# Results on surface energy and mean nearest-neighbour distance for films with (111) faces

The following table gives calculated values for 14 films with (111) faces. The surface energy and mean nearest-neighbour distance were computed with PET-MAD-S 1.6, and all runs were performed with UPET.

```
crystal     crystal structure    film  surface energy (J/m²)  mean nearest-neighbour distance (Å)
Mg3P2(111)              Pn-3m   3.5 Å                  0.546                               2.4227
Cu(111)                   fcc  12.4 Å                  1.586                               2.5112
Au(111)                   bcc   3.7 Å                  1.156                               2.7081
PbF2(111)            fluorite   3.5 Å                  0.395                               2.5474
Sc(111)                   fcc   5.4 Å                  1.287                               3.0492
NiSi2(111)           fluorite  18.7 Å                  1.270                               2.3114
Ir(111)                   fcc  11.2 Å                  2.470                               2.6796
CaF2(111)            fluorite   9.4 Å                  0.500                               2.3398
TaCo3(111)         Cu3Au type   8.4 Å                  3.063                               2.4792
W(111)                    bcc   4.6 Å                  3.941                               2.5059
Cu3Pt(111)         Cu3Au type   6.4 Å                  1.706                               2.5656
Sc3In(111)         Cu3Au type   5.2 Å                  1.282                               3.0947
Fe(111)                   fcc   7.9 Å                  2.855                               2.3075
Nb(111)                   bcc  13.2 Å                  2.568                               2.7393
```

For these crystals, surface energy and mean nearest-neighbour distance appear to vary independently of each other.